Crystals of three elements compared by effective electron mass and band gap

Values for effective electron mass and band gap of 10 crystals of three elements come from PBEsol calculations run in SIESTA 5.4.2. Relaxation was done separately, with r2SCAN. The mean atomic mass needs no calculation, just the formula.

| crystal | electron mass (mₑ) | band gap (eV) | mean atomic mass (u) |
|---|---|---|---|
| HfPbO3 (cubic perovskite) | 0.26 | 2.37 | 86.7 |
| Hf2GeO6 (Immm) | 0.49 | 0.73 | 58.4 |
| Ca4HfN4 (P-1) | 0.38 | 1.24 | 43.9 |
| AlB5O (C2/m) | 0.38 | 0.67 | 13.9 |
| SnCO4 (R-3m) | 0.54 | 1.51 | 32.5 |
| ZrSi3C4 (P3m1) | 1.26 | 0.66 | 27.9 |
| ScInN2 (P3m1) | 0.20 | 1.50 | 46.9 |
| Y4SiO8 (C2/m) | 0.55 | 3.35 | 39.4 |
| Si4GeC5 (P3m1) | 0.36 | 1.57 | 24.5 |
| Li2SiF6 (P321) | 0.66 | 8.39 | 17.3 |

Sorting by the band gap does not sort the mean atomic mass in any clear way. For the 4 entries that contain silicon, the band gap averages 3.49 eV. The remaining ones average 1.34 eV. At 8.39 eV, the band gap of Li2SiF6 is the largest here. The band gap of ZrSi3C4, 0.66 eV, is the smallest.